Below are 8 films with (10-10) faces with their mean nearest-neighbour distance, work function and surface energy, all computed with LDA using SIESTA.

| crystal | crystal structure | film | mean nearest-neighbour distance (Å) | work function (eV) | surface energy (J/m²) |
|---|---|---|---|---|---|
| VMoN2(10-10) | P-3m1 | 9.7 Å | 2.0171 | 4.5 | 2.75 |
| TaN(10-10) | P-62m | 7.5 Å | 2.0638 | 4.1 | 3.35 |
| HfN(10-10) | NiAs type | 8.1 Å | 2.1830 | 3.3 | 2.77 |
| NiS(10-10) | NiAs type | 5.9 Å | 2.2601 | 5.4 | 0.81 |
| NiSb(10-10) | NiAs type | 13.7 Å | 2.5176 | 4.7 | 1.25 |
| RhRu2(10-10) | CdI2 type | 11.7 Å | 2.5723 | 4.7 | 3.57 |
| Al(10-10) | P6_3/mmc | 12.4 Å | 2.7853 | 4.0 | 1.07 |
| Pb(10-10) | hcp | 9.0 Å | 3.3427 | 3.8 | 0.51 |

No pattern connecting mean nearest-neighbour distance and work function emerges from this table.